# Computed volume per atom, density of states near the Fermi level and density for a set of crystals of space group Pmn2_1 that contain tin

For 8 crystals of space group Pmn2_1 that contain tin, the table reports the volume per atom, density of states near the Fermi level and density. All entries come from r2SCAN calculations that we run in VASP.

| crystal | volume per atom (Å³) | DOS within 0.2 eV of the Fermi level (states/eV per atom) | density (g/cm³) |
|---|---|---|---|
| Ge2SnPb | 30.3 | 0.078 | 6.460 |
| ZrTiSn2 | 21.6 | 0.371 | 7.222 |
| InCuAgSn | 20.5 | 0.343 | 8.202 |
| Ag2SiSn | 20.0 | 0.365 | 7.523 |
| Pd2GeSn | 17.8 | 0.234 | 9.431 |
| CuAg2Sn | 17.3 | 0.260 | 9.547 |
| Pt2SiSn | 17.3 | 0.266 | 12.886 |
| Pd2SiSn | 17.1 | 0.228 | 8.735 |

- The largest volume per atom belongs to Ge2SnPb (30.3 Å³) and the smallest volume per atom to Pd2SiSn (17.1 Å³).
- The volume per atom and the density run in opposite directions: where the volume per atom is larger, the density is usually lower.
- Compared with Pd2SiSn, CuAg2Sn has a larger volume per atom (17.3 Å³ against 17.1 Å³), yet a higher density (9.547 g/cm³ against 8.735 g/cm³), contrary to the trend.
- The mean atomic mass of CuAg2Sn is 99 u, compared with 90 u for Pd2SiSn. This heavier average mass outweighs the larger volume per atom of CuAg2Sn and makes it denser than Pd2SiSn, as density equals mean atomic mass over volume per atom.
- With almost equal volume per atom, 17.3 Å³ for Pt2SiSn and 17.1 Å³ for Pd2SiSn, the two crystals still differ clearly in density: 12.886 g/cm³ against 8.735 g/cm³.